The 9 crystals of space group Cmcm in the table below were treated with LDA in the unnamed code, and their calculated bulk moduli are listed. Unlike the other columns, the mean atomic mass is obtained from the formula rather than from the calculations.

<table>
<tr><th>crystal</th><th>bulk modulus (GPa)</th><th>mean atomic mass (u)</th></tr>
<tr><td>LaPt</td><td>102</td><td>167.0</td></tr>
<tr><td>LuSi</td><td>110</td><td>101.5</td></tr>
<tr><td>WB</td><td>374</td><td>97.3</td></tr>
<tr><td>YGa</td><td>78</td><td>79.3</td></tr>
<tr><td>ZrAl</td><td>118</td><td>59.1</td></tr>
<tr><td>ScGe</td><td>106</td><td>58.8</td></tr>
<tr><td>ZrSi2</td><td>138</td><td>49.1</td></tr>
<tr><td>ScAl</td><td>81</td><td>36.0</td></tr>
<tr><td>TiSi2</td><td>144</td><td>34.7</td></tr>
</table>

Values of the bulk modulus range from 78 GPa for YGa to 374 GPa for WB. The mean atomic mass gives no useful indication of the bulk modulus for the crystals listed here.